# Young's modulus, transverse speed of sound and volume per atom of crystals that contain silicon

What this table holds is the Young's modulus, transverse speed of sound and volume per atom of 7 crystals that contain silicon. None of it is measured: every value comes from PW91 calculations run in VASP.

```
crystal,Young's modulus (GPa),transverse speed of sound (km/s),volume per atom (Å³)
SiGe (zinc blende),131.92,3.81,22.1
SiGeO4 (Cmmm),392.57,5.58,8.9
SiSn2Pb (P-4m2),49.20,1.81,33.8
SiGe5 (P-3m1),109.36,3.14,23.5
SiGe (NiAs type),69.33,2.40,18.6
SiSn5 (P-3m1),54.76,2.06,33.9
SiC (NiAs type),382.50,6.29,8.5
```

On the whole, the higher the transverse speed of sound, the smaller the volume per atom, as a rule rather than without fail. The tendency does not hold for every pair. SiGe (zinc blende) has the higher transverse speed of sound (3.81 km/s against 2.40 km/s for SiGe (NiAs type)), yet its volume per atom of 22.1 Å³ is larger than that of SiGe (NiAs type), at 18.6 Å³. Of all the crystals here, the volume per atom is largest for SiSn5 (33.9 Å³) and smallest for SiC (8.5 Å³).